## Ionisation energy and electron affinity of sheets that contain tin

Using GPAW with LDA, we computed the ionisation energy and electron affinity of 10 sheets that contain tin. The table summarizes the results. The structures had been relaxed beforehand with rev-vdW-DF2.

| crystal | form | ionisation energy (eV) | electron affinity (eV) |
|---|---|---|---|
| GeSn3O4 | 2 layers | 4.905 | 3.58 |
| HfSnO3 | single layer | 5.607 | 2.26 |
| PtSn3Se8 | 2 layers | 6.008 | 5.24 |
| SnS | 3 layers | 4.664 | 3.76 |
| SnTe | 2 layers | 4.337 | 4.13 |
| GeSnSe2 | single layer | 5.007 | 4.26 |
| BaSn2PbF8 | single layer | 6.306 | 1.96 |
| CdSnP2S6 | 2 layers | 5.688 | 4.19 |
| Sn2SeS | single layer | 4.692 | 3.58 |
| Sn2TeSe | 2 layers | 4.503 | 3.90 |

In this set, the electron affinity is largest for PtSn3Se8 (5.24 eV) and smallest for BaSn2PbF8 (1.96 eV). In this table, electron affinity and ionisation energy show no clear relation. The electron affinity of SnTe is 4.13 eV and that of CdSnP2S6 is 4.19 eV, nearly equal, but the ionisation energies differ clearly, 4.337 eV versus 5.688 eV.